Point defects in crystals that contain silicon: maximum shift of a host atom and defect formation energy

Listed here are 12 point defects in crystals that contain silicon together with their maximum shift of a host atom and defect formation energy, each calculated with PET-OMat-S in UPET 0.3.1.

| crystal | crystal structure | defect | max. shift of a host atom (Å) | defect formation energy (eV) |
|---|---|---|---|---|
| MnFe2Co6Si3 | I4/mmm | Fe-on-Si antisite (site 1 of 2), cell of 24 atoms | 0.019 | 1.404 |
| CoNiSi4 | R-3m | Co vacancy, cell of 23 atoms | 0.181 | 2.968 |
| Si4SnC5 | I-4 | C-on-Si antisite, cell of 40 atoms | 0.231 | 3.687 |
| TiWSi2 | Pmm2 | W vacancy, cell of 31 atoms | 0.089 | 1.380 |
| YbSi | Cmcm | Ar interstitial, cell of 33 atoms | 0.238 | 4.300 |
| BaSi2 | P6/mmm | Si vacancy, cell of 35 atoms | 0.146 | -0.133 |
| LaMnSi2 | Cmcm | Mn interstitial, cell of 33 atoms | 0.260 | 1.714 |
| MnNi2Si | Heusler | Si-on-Ni antisite, cell of 32 atoms | 0.125 | 1.512 |
| Zn2SiO4 | I-42d | Zn interstitial, cell of 29 atoms | 1.639 | 4.131 |
| NbReSi | P-62m | Re-on-Si antisite (6-fold site), cell of 27 atoms | 0.231 | 2.417 |
| FeSi | P2_13 | Si-on-Fe antisite, cell of 32 atoms | 0.176 | 2.602 |
| W2MoSi6 | C222 | W vacancy, cell of 35 atoms | 0.125 | 2.294 |

The largest maximum shift of a host atom in the table belongs to the Zn interstitial in Zn2SiO4, at 1.639 Å. The smallest belongs to the Fe-on-Si antisite in MnFe2Co6Si3, at 0.019 Å. There is a general tendency for the maximum shift of a host atom to be larger in crystals whose defect formation energy is higher. Comparing the Co vacancy in CoNiSi4 with the Mn interstitial in LaMnSi2 gives a counterexample. The defect formation energy is higher for the Co vacancy in CoNiSi4 (2.968 eV against 1.714 eV), while the maximum shift of a host atom is smaller (0.181 Å against 0.260 Å). Another exception concerns the Fe-on-Si antisite in MnFe2Co6Si3 and the Si vacancy in BaSi2. Of the two, the Fe-on-Si antisite in MnFe2Co6Si3 has the higher defect formation energy, 1.404 eV as opposed to -0.133 eV. Its maximum shift of a host atom, however, is smaller than that of the Si vacancy in BaSi2, at 0.019 Å against 0.146 Å. For the defect energies, the defects are neutral and atoms are exchanged with the pure elements.